We calculated the band gaps for 10 crystals that contain sulfur, using HSE06+D3(BJ) in VASP, and collected the results in the table that follows. The starting point is a set of structures relaxed with r2SCAN+D3(BJ), a different method from the one behind these results. The mean atomic mass column is different from the others, since it comes straight from the formula rather than from any calculation.

```
crystal,mean atomic mass (u),band gap (eV)
SiS2 (Ibam),30.7,3.9
P2S3 (P2_1/c),31.6,3.2
BS (P-3m1),21.4,3.0
GaInS3 (Cmc2_1),56.1,2.8
As2S3 (Pnma),49.2,1.8
WS2 (R3m),82.7,1.6
WS2 (P6_3/mmc),82.7,1.6
Sn3Se2S4 (Cm),71.4,1.6
Nb2WS6 (P-6m2),62.4,0.0
AsS (zinc blende),53.5,0.0
```

The mean band gap is 1.1 eV for the 3 crystals that contain tungsten and 2.3 eV for all the rest. Looking across the table, a larger band gap tends to come with a lower mean atomic mass. An exception is WS2 (R3m): its band gap is larger than that of Nb2WS6 (1.6 eV against 0.0 eV), yet its mean atomic mass is higher (82.7 u against 62.4 u).